# Elemental crystals: volume per atom, Drude plasma energy, bulk modulus and product of resistivity and mean free path

The following 9 elemental crystals are listed with their volume per atom, Drude plasma energy, bulk modulus and product of resistivity and mean free path, as calculated in SIESTA 5.4.2 with PBEsol.

```
crystal	structure	volume per atom (Å³)	Drude plasma energy (eV)	bulk modulus (GPa)	resistivity × mean free path (×10⁻¹⁶ Ω m²)
Ta	bcc	17.648	9.1	214	4.138
Mg	hcp	22.399	7.8	37	9.480
Ru	hcp	13.384	8.9	351	4.572
Li	fcc	19.711	6.7	14	9.279
Zr	fcc	22.341	6.9	97	5.706
Ti	fcc	16.773	6.0	117	5.279
W	bcc	15.750	7.8	335	8.096
Li	hcp	19.780	6.6	14	9.425
Cr	bcc	11.174	7.3	300	5.824
```

Mg has the largest volume per atom in the table (22.399 Å³), Cr the smallest (11.174 Å³). The table shows a tendency toward a lower bulk modulus in crystals with a larger volume per atom. Zr and Li (fcc) depart from this. The volume per atom of Zr is larger (22.341 Å³ against 19.711 Å³), but its bulk modulus is higher (97 GPa against 14 GPa). The 3 crystals that have the bcc structure have a mean volume per atom of 14.857 Å³, the others one of 19.065 Å³.